### Comparison of volume per atom, density and band gap across crystals that contain yttrium

This page collects the volume per atom, density and band gap of 10 crystals that contain yttrium, as calculated with PBE in the unnamed code. The mean atomic mass was worked out from the formula of each crystal, not from the calculations.

| crystal | volume per atom (Å³) | density (g/cm³) | mean atomic mass (u) | band gap (eV) |
|---|---|---|---|---|
| Y4Ti3NiO12 (P-1) | 11.6 | 5.37 | 37.5 | 0.00 |
| YScTa2O8 (P2) | 12.5 | 6.90 | 52.0 | 4.16 |
| YScAl2O6 (R32) | 10.0 | 4.69 | 28.4 | 4.04 |
| Y5Si3B (P6_3/mcm) | 22.3 | 4.45 | 60.0 | 0.00 |
| YAl2N3 (Cmcm) | 11.0 | 4.64 | 30.8 | 1.80 |
| RbYV2O6 (P4/mmm) | 11.4 | 5.40 | 37.2 | 0.00 |
| YGa2N3 (Cmcm) | 11.8 | 6.33 | 45.1 | 0.66 |
| YIn3O6 (R3) | 13.6 | 6.44 | 52.9 | 1.85 |
| YZr2Hf (P3m1) | 24.9 | 7.49 | 112.5 | 0.00 |
| YAuS2 (P3m1) | 24.7 | 5.89 | 87.5 | 0.00 |

The order by volume per atom and the order by mean atomic mass are identical for every crystal in the table. Band gaps calculated with PBE are usually smaller than measured ones. PBE usually gives volumes slightly larger than measured, and so densities slightly too low.